## Computed distance to the site's neighbours and change in volume per atom of selected point defects in crystals that contain oxygen

Calculations with PET-OMat-S in UPET 0.3.1 supplied the distance to the site's neighbours and change in volume per atom shown below for 18 point defects in crystals that contain oxygen.

| crystal | crystal structure | defect | mean distance to neighbours (Å) | change in volume (%) |
|---|---|---|---|---|
| Ga3InO6 | Cm | 8.33% Si | 1.6724 | -0.77 |
| Hf2GeO6 | C222 | Al-doped, cell of 36 atoms | 1.7623 | -0.03 |
| BaNi2As2O8 | R-3 | Ge-doped, cell of 52 atoms | 1.7841 | 0.27 |
| AlPO4 | I-4 | Ga-doped, cell of 30 atoms | 1.8369 | -0.73 |
| LiLa2FeO6 | R-3 | Ru-doped, cell of 40 atoms | 1.9365 | 1.27 |
| RuO2 | rutile | 25% Co | 1.9374 | -3.74 |
| LiBiO3 | R3c | W-doped, cell of 40 atoms | 1.9689 | -1.13 |
| Zn2CdO3 | P3m1 | Fe-doped, cell of 36 atoms | 1.9729 | -0.13 |
| Ba2LaTaO6 | R-3 | W-doped, cell of 40 atoms | 2.0132 | -0.04 |
| Nb2O5 | C2/c | Cu-doped, cell of 42 atoms | 2.0133 | -0.65 |
| HfO2 | P4_2/nmc | 25% Sc | 2.0827 | -0.40 |
| NaScO2 | R-3m | 7.69% Hf, +4.5% biaxial strain in the (0001) plane | 2.1340 | 0.54 |
| CaTiGeO5 | C2/c | In-doped, cell of 32 atoms | 2.1518 | 3.17 |
| ZnO | I4/mmm | 6.25% Fe, −0.8% biaxial strain in the (001) plane | 2.1757 | 0.24 |
| ZrTiO4 | P2/c | Y-doped, cell of 24 atoms | 2.3621 | 2.51 |
| CaWO4 | I4_1/a | 12.5% Bi | 2.4685 | 0.42 |
| HfPbO3 | R3c | Ag-doped, cell of 30 atoms | 2.6923 | -2.76 |
| KNbO3 | Amm2 | Sr-doped, cell of 30 atoms | 2.8233 | -2.43 |

The distance to the site's neighbours is largest for Sr-doped KNbO3 and smallest for Ga3InO6 with 8.33% Si, the two values being 2.8233 Å and 1.6724 Å. Within this set, knowing the change in volume per atom of a crystal says little about its distance to the site's neighbours.